# Table of ionisation energy, minimum direct gap and electron affinity for films with (11-20) faces

We calculated the ionisation energy, minimum direct gap and electron affinity of 9 films with (11-20) faces. The method was PBE, and the program was CP2K 2026.2. The crystal structures were relaxed beforehand with PBEsol.

\begin{tabular}{lrrrrr}
\hline
crystal & crystal structure & film & ionisation energy (eV) & minimum direct gap (eV) & electron affinity (eV) \\
\hline
SiGe2Sn(11-20) & R3m & 6.2 Å, H-capped & 4.8 & 1.51 & 3.389 \\
Ge(11-20) & R-3 & 7.4 Å, H-capped & 4.5 & 1.23 & 3.490 \\
Al4GaSbAs4(11-20) & R3m & 4.1 Å & 5.3 & 1.87 & 3.588 \\
CdPbSeS(11-20) & R3m & 10.4 Å & 5.2 & 1.76 & 3.622 \\
GaInSbP(11-20) & R3m & 4.2 Å & 5.1 & 1.66 & 3.623 \\
InAlSb2(11-20) & R3m & 4.5 Å & 4.9 & 1.41 & 3.691 \\
Al2InAs3(11-20) & P3m1 & 8.2 Å & 5.2 & 1.43 & 4.096 \\
AlGaInP3(11-20) & P3m1 & 7.9 Å & 5.5 & 1.61 & 4.103 \\
AlGaPN(11-20) & P3m1 & 5.3 Å & 5.5 & 1.27 & 4.396 \\
\hline
\end{tabular}

The ionisation energy and the electron affinity tend to rise together. A higher ionisation energy usually comes with a larger electron affinity. Compare Al4GaSbAs4(11-20) and InAlSb2(11-20): ionisation energy 5.3 eV and 4.9 eV, electron affinity 3.588 eV and 3.691 eV. Here the crystal with the higher ionisation energy has the smaller electron affinity, against the trend. The electron affinity ranges from 3.389 eV for SiGe2Sn(11-20) to 4.396 eV for AlGaPN(11-20). Group the crystals that contain aluminium. There are 5 of them, with a mean electron affinity of 3.975 eV. The others average 3.531 eV.